Crystals of space group R3m: formation energy and density

For 6 crystals of space group R3m, formation energy and density were computed. The method was RPBE+D3, and the program was GPAW. The table shows the results.

```
crystal,formation energy (eV/atom),density (g/cm³)
GaSe,-0.625,4.9
InSe,-0.566,5.3
InTe,-0.386,5.5
GaTlTeSe,-0.288,6.4
Bi2Te2S,-0.284,7.3
Sb2Te2S,-0.165,5.9
```

The density is highest for Bi2Te2S (7.3 g/cm³) and lowest for GaSe (4.9 g/cm³). Crystals with a higher formation energy mostly have a higher density as well. Compare Sb2Te2S and GaTlTeSe. For Sb2Te2S, the formation energy is -0.165 eV/atom, for GaTlTeSe it is -0.288 eV/atom. So the formation energy of Sb2Te2S is higher. But the density of Sb2Te2S, 5.9 g/cm³, is lower than that of GaTlTeSe, 6.4 g/cm³.